We calculated the minimum direct gap and energy above the bulk for 13 sheets that contain sulfur using rev-vdW-DF2 in Quantum ESPRESSO, and the results are gathered in the table.

```
crystal              form  minimum direct gap (eV)  energy above the bulk (J/m²)
Mo2Se3S          2 layers                     1.24                         0.379
GaSBr        single layer                     1.49                         0.243
WMoSeS3          2 layers                     1.44                         0.389
ZrHf2Se5S    single layer                     0.71                         0.309
Bi3SbTe4S2       2 layers                     0.55                         0.335
ZrSn3S8          2 layers                     1.08                         0.297
WMoTeS3          2 layers                     0.49                         0.435
W3Se2S4          2 layers                     1.28                         0.390
Ge5Sn3Se4S4  single layer                     0.99                         0.512
PtSeS        single layer                     1.65                         0.382
CdSnP2S6         2 layers                     1.71                         0.270
Pb3SO6           2 layers                     2.88                         0.677
MoS2             5 layers                     1.70                         0.401
```

The energy above the bulk spans a range from 0.243 J/m² for GaSBr up to 0.677 J/m² for Pb3SO6, which mark the lowest and highest values in the set. Knowing the minimum direct gap of a crystal here tells you little about its energy above the bulk, because the two do not track each other in any clear way.